Listed below are 14 crystals that contain dysprosium together with their density, mean nearest-neighbour distance and maximum atomic spin moment, as calculated in VASP 6.6.1 at the PBE level.

```
crystal,structure,density (g/cm³),mean nearest-neighbour distance (Å),max. spin moment of an atom (μB)
DyPtBi,half-Heusler,12.1,2.94,4.67
LaDyRu6B3C,P-6m2,9.9,2.31,4.67
LaDyRu6B4,P6/mmm,9.8,2.33,4.71
DyBi,NiAs type,9.2,3.24,4.60
DyFe2Ge2,I4/mmm,8.6,2.50,4.58
DyBi2BrO4,P4/mmm,8.3,2.43,4.82
DyBi2ClO4,P4/mmm,8.1,2.42,4.83
DyAlO3,R-3c,7.6,1.98,4.83
BaSrDyTaO6,F-43m,7.2,2.23,4.82
SrDyCdSbO6,F-43m,6.6,2.20,4.95
DyAgS2,R-3m,6.5,2.77,4.69
BaSrDyNbO6,F-43m,6.3,2.22,4.82
DyAl2,cubic Laves,5.8,2.95,4.62
KDyS2,R-3m,4.2,2.89,4.75
```

There is a tendency, rather than a strict rule, for a larger mean nearest-neighbour distance to accompany a smaller maximum atomic spin moment. Compare KDyS2 with LaDyRu6B3C. The mean nearest-neighbour distance is 2.89 Å for KDyS2 and 2.31 Å for LaDyRu6B3C, so KDyS2 has the larger mean nearest-neighbour distance, but its maximum atomic spin moment is larger: 4.75 μB against 4.67 μB. A word of caution: calculations like these cannot establish that every crystal listed can be made, and some exist only on paper.